For 12 single layers, the band gap and effective electron mass were calculated with PBEsol using FLEUR MaX-R8.1 and are given below. The structures used had been relaxed beforehand with PBE.

| crystal | band gap (eV) | electron mass (mₑ) |
|---|---|---|
| Bi2Te3 | 0.888 | 0.087 |
| BiSbTe3 | 0.678 | 0.089 |
| Sb2Te3 | 0.613 | 0.091 |
| GaN | 2.170 | 0.229 |
| PtS2 | 1.732 | 0.380 |
| MgCl2 | 5.911 | 0.393 |
| PI3 | 2.023 | 0.431 |
| CdHgBr4 | 2.124 | 0.468 |
| BiI3 | 2.542 | 0.509 |
| CdF2 | 3.796 | 0.557 |
| BN | 4.620 | 0.930 |
| YI3 | 3.082 | 1.353 |

Among the crystals listed, YI3 has the largest effective electron mass, at 1.353 mₑ, and Bi2Te3 the smallest, at 0.087 mₑ. A general tendency is observed for the band gap and the effective electron mass to rise together. One departure is seen for MgCl2, whose band gap of 5.911 eV is larger than the 2.542 eV of BiI3, while its effective electron mass of 0.393 mₑ is smaller than the 0.509 mₑ of BiI3. A mean effective electron mass of 0.089 mₑ is found for the 3 crystals that contain tellurium. The others average 0.583 mₑ.